**Calculated maximum zone-centre phonon frequency without LO shift, transverse speed of sound, volume per atom and longitudinal speed of sound for crystals of space group Imm2**

The following table gives maximum zone-centre phonon frequency without LO shift, transverse speed of sound, volume per atom and longitudinal speed of sound for 7 crystals of space group Imm2, as calculated by UPET at the PET-OMat-S level.

| crystal | max. phonon at Γ, no LO shift (cm⁻¹) | transverse speed of sound (km/s) | volume per atom (Å³) | longitudinal speed of sound (km/s) |
|---|---|---|---|---|
| Ta5MoC3N3 | 754.7 | 3.55 | 11.71 | 6.292 |
| TaNbCrC3 | 676.0 | 3.97 | 10.67 | 7.035 |
| ZrV2CN2 | 652.3 | 4.55 | 10.24 | 8.214 |
| Al2InAs2N | 442.3 | 2.89 | 20.25 | 5.370 |
| Al2GaSbP2 | 401.0 | 3.21 | 23.65 | 5.665 |
| NiPtW | 220.2 | 2.50 | 14.02 | 4.892 |
| ZnCd2Hg2Te5 | 164.7 | 1.55 | 35.13 | 2.950 |

The largest volume per atom in the table is that of ZnCd2Hg2Te5 (35.13 Å³), the smallest that of ZrV2CN2 (10.24 Å³). The data show a general tendency for longitudinal speed of sound to fall as volume per atom rises. Al2GaSbP2 and NiPtW do not follow this tendency. The volume per atom of Al2GaSbP2 is larger (23.65 Å³ vs. 14.02 Å³), yet its longitudinal speed of sound is higher than that of NiPtW (5.665 km/s vs. 4.892 km/s). The 3 crystals that contain carbon have a mean volume per atom of 10.87 Å³. For the others, the mean is 23.26 Å³.